# Crystals that contain gallium: density and mean nearest-neighbour distance

Here are density and mean nearest-neighbour distance for 10 crystals that contain gallium. None of these are measured. They were calculated with PET-OMAD-S+D3(BJ) in UPET. The mean atomic mass does not depend on the method. It follows from the formula.

```
crystal,structure,mean atomic mass (u),density (g/cm³),mean nearest-neighbour distance (Å)
GaInSb2,P3m1,107,5.85,2.678
AlGa3In2Sb2As4,C2,84,5.46,2.505
Al2Ga4Sb3As3,Cm,77,5.12,2.482
Al3GaInAs5,Pm,64,4.59,2.444
Al2Ga3As2P3,R3m,51,4.07,2.362
Ga8SbP7,F-43m,56,4.55,2.349
Sc2GaIn3N6,C2/m,49,7.18,2.196
YSc5GaN7,Cm,34,5.14,2.178
YSc2Ga2N5,Imm2,39,5.87,2.157
Ga3InN4,Cm,48,6.49,1.958
```

The largest mean nearest-neighbour distance in the table belongs to GaInSb2. The smallest belongs to Ga3InN4. As a rule, a larger mean nearest-neighbour distance comes with a higher mean atomic mass. The rule is not strict. YSc5GaN7 and Ga3InN4 are one exception. The mean nearest-neighbour distance of YSc5GaN7 is larger (2.178 Å against 1.958 Å). But its mean atomic mass is lower (34 u against 48 u).